### Minimum direct gap and maximum zone-centre phonon frequency without LO shift for a set of crystals that contain sodium

This table holds 9 crystals that contain sodium. For each one it gives the minimum direct gap and maximum zone-centre phonon frequency without LO shift, as calculated with PBEsol in VASP.

```
crystal                     minimum direct gap (eV)  max. phonon at Γ, no LO shift (cm⁻¹)
NaH (P6_3/mmc)                                 3.88                                 806.9
NaInSe2 (I4/mcm)                               1.38                                 235.4
NaYbS2 (R-3m)                                  3.11                                 283.3
Na2Sb2TeSe3 (Pm)                               0.96                                 187.1
Cs2K3NaTeO2 (P-4m2)                            0.21                                 415.0
Na3AgO2 (R-3m)                                 1.57                                 510.1
NaCdCl3 (cubic perovskite)                     2.62                                 267.2
Na6S5O (P31m)                                  1.27                                 674.8
NaSr2ClO6 (Fm-3m)                              1.12                                 694.6
```

The maximum zone-centre phonon frequency without LO shift ranges from 187.1 cm⁻¹ for Na2Sb2TeSe3 to 806.9 cm⁻¹ for NaH. No clear pattern connects the minimum direct gap with the maximum zone-centre phonon frequency without LO shift in this table. Of the crystals here, 4 contain oxygen. For them the mean maximum zone-centre phonon frequency without LO shift is 573.6 cm⁻¹, against 356.0 cm⁻¹ for the others.

Keep in mind that these calculations do not show whether every crystal can be made. Some exist only on paper.